This entry collects phonon-limited resistivity at 300 K and density of states near the Fermi level of 12 crystals that contain magnesium, each obtained with PBEsol in ABINIT.

| crystal | structure | resistivity from phonons at 300 K (μΩ cm) | DOS within 0.2 eV of the Fermi level (states/eV per atom) |
|---|---|---|---|
| Mg3InC | Pm-3m | 9.94 | 0.319 |
| MgCuSn | half-Heusler | 5.47 | 0.342 |
| MgAgSn | half-Heusler | 7.31 | 0.354 |
| YMg3 | Fm-3m | 14.97 | 0.468 |
| MgNiSb | half-Heusler | 7.94 | 0.476 |
| Mg2Zn | antifluorite | 5.49 | 0.477 |
| Mg2Cd | antifluorite | 6.49 | 0.489 |
| LaMg3 | Fm-3m | 20.56 | 0.519 |
| MgSc3O | Pm-3m | 24.29 | 0.557 |
| MgScCu2 | Heusler | 14.89 | 0.656 |
| MgSc | CsCl type | 25.70 | 1.218 |
| YMg | CsCl type | 43.59 | 1.263 |

- The phonon-limited resistivity at 300 K of YMg, 43.59 μΩ cm, is the highest phonon-limited resistivity at 300 K listed, while that of MgCuSn, 5.47 μΩ cm, is the lowest phonon-limited resistivity at 300 K.
- The phonon-limited resistivity at 300 K tends to follow the density of states near the Fermi level: a higher density of states near the Fermi level usually comes with a higher phonon-limited resistivity at 300 K.
- The tendency does not hold for Mg2Zn and Mg3InC. With a higher density of states near the Fermi level (0.477 states/eV per atom against 0.319 states/eV per atom), Mg2Zn still has a lower phonon-limited resistivity at 300 K (5.49 μΩ cm against 9.94 μΩ cm).
- Mg2Cd and YMg3 likewise break the trend. The density of states near the Fermi level of Mg2Cd is higher, at 0.489 states/eV per atom compared with 0.468 states/eV per atom, whereas its phonon-limited resistivity at 300 K is lower: 6.49 μΩ cm against 14.97 μΩ cm for YMg3.